# Films with (010) faces, surface energy and density of states near the Fermi level

Here are 16 films with (010) faces. Their surface energy and density of states near the Fermi level were calculated with PBE in FLEUR MaX-R8.1.

| crystal | crystal structure | film | surface energy (J/m²) | DOS within 0.2 eV of the Fermi level (states/eV per atom) |
|---|---|---|---|---|
| TaW(010) | Cmmm | 6.9 Å | 2.8 | 0.934 |
| VMo4(010) | Fmmm | 8.9 Å | 2.8 | 0.948 |
| NbW(010) | Cmme | 9.1 Å | 2.7 | 0.932 |
| VMoH(010) | Cm | 7.9 Å | 2.6 | 0.631 |
| NbMo(010) | Cmmm | 9.1 Å | 2.5 | 0.978 |
| W3MoSi8(010) | Immm | 11.8 Å | 2.5 | 0.447 |
| TiMo2(010) | Fmmm | 11.4 Å | 2.4 | 1.109 |
| TiSi(010) | Pnma | 5.5 Å | 1.9 | 0.606 |
| Al2Mo(010) | Cmmm | 12.1 Å | 1.9 | 0.930 |
| HfTiSi2(010) | P2_1/m | 7.4 Å | 1.9 | 0.591 |
| ZrHfH4(010) | C2/m | 7.0 Å | 1.8 | 0.363 |
| Cu2Pt(010) | Immm | 9.2 Å | 1.6 | 0.579 |
| HfSi(010) | NiAs type | 9.7 Å | 1.3 | 0.317 |
| Pt2SiGe(010) | P2_1/m | 7.3 Å | 1.2 | 0.399 |
| CuAu(010) | C2/m | 13.7 Å | 1.1 | 0.353 |
| ScGe(010) | Cmcm | 10.1 Å | 1.0 | 0.593 |

TiMo2(010) has the highest density of states near the Fermi level (1.109 states/eV per atom), HfSi(010) the lowest (0.317 states/eV per atom). The surface energy and the density of states near the Fermi level tend to move together: higher surface energy, higher density of states near the Fermi level. An exception: ZrHfH4(010) has a higher surface energy than ScGe(010) (1.8 J/m², 1.0 J/m²), and still its density of states near the Fermi level is lower (0.363 states/eV per atom, 0.593 states/eV per atom). Averaged over the 3 crystals that contain hafnium, the density of states near the Fermi level is 0.424 states/eV per atom, against 0.726 states/eV per atom for the rest.